Crystals that contain cadmium and their longitudinal speed of sound, Debye temperature and volume per atom

For 10 crystals that contain cadmium we calculated the longitudinal speed of sound, Debye temperature and volume per atom with PET-OMAD-S in UPET 0.3.1, and the table collects those values. The mean atomic mass is set by the formula alone, and the calculations don't enter into it.

| crystal | structure | longitudinal speed of sound (km/s) | elastic Debye temperature (K) | volume per atom (Å³) | mean atomic mass (u) |
|---|---|---|---|---|---|
| Mg2Cd2SeS3 | Cm | 4.5 | 231.8 | 24.5 | 56.07 |
| Ca2CdPd2 | Immm | 4.0 | 242.6 | 22.0 | 81.08 |
| Mg4CdS5 | R3m | 5.4 | 294.2 | 23.0 | 36.99 |
| ZnCdSe2 | Cm | 3.8 | 215.5 | 25.1 | 83.93 |
| CdGeAs2 | Aem2 | 4.0 | 234.8 | 25.2 | 83.72 |
| Mg2ZnCdHg2Te6 | Pmm2 | 3.1 | 151.2 | 33.0 | 116.10 |
| MgCd | Pmma | 3.6 | 204.1 | 20.5 | 68.36 |
| Mg2CdSeS2 | Cmc2_1 | 4.7 | 247.3 | 24.3 | 50.69 |
| ZnCdSeS | R3m | 4.2 | 242.6 | 23.5 | 72.21 |
| ZnCd4Te3Se2 | Imm2 | 3.4 | 176.9 | 30.5 | 105.58 |

The longitudinal speed of sound spans from 3.1 km/s for Mg2ZnCdHg2Te6 up to 5.4 km/s for Mg4CdS5. So longitudinal speed of sound and Debye temperature tend to rise together, and a higher longitudinal speed of sound generally means a higher Debye temperature. Not every crystal fits, though. Mg2Cd2SeS3 has a longitudinal speed of sound of 4.5 km/s against 4.0 km/s for Ca2CdPd2, but its Debye temperature, at 231.8 K, is lower than the 242.6 K of Ca2CdPd2.